The table below gives the Debye temperature, elastic constant C12 and elastic constant C13 of 14 crystals of three elements, calculated with PET-OMAD-S in UPET 0.3.1.

```
crystal    structure  elastic Debye temperature (K)  C12 (GPa)  C13 (GPa)
Ca2AsBr         R-3m                            260         18         17
Li6ZnCu        P-6m2                            292         20         12
GaInAs2        P-4m2                            261         24         45
NaAlSi        P4/nmm                            387         35         19
Mg2CdS3        I-4m2                            278         36         51
AlBSb2           R3m                            312         37         36
Al3In2As5        R3m                            290         41         34
YSc3As4         R-3m                            377         43         58
Mg3ZnSe4        R-3m                            343         44         40
MgGeSe3          R-3                            249         50         40
LaNi2Si2      I4/mmm                            394         75         90
ZrTiGe2        P-6m2                            383         92         90
Zr3Nb2N5        R-3m                            597        143        214
WSiN2           P3m1                            573        227        139
```

Crystals with a higher elastic constant C12 tend, on the whole, to have a higher elastic constant C13 as well. An exception is Al3In2As5 compared with GaInAs2: although the elastic constant C12 of Al3In2As5 is higher (41 GPa against 24 GPa), its elastic constant C13 is lower (34 GPa against 45 GPa).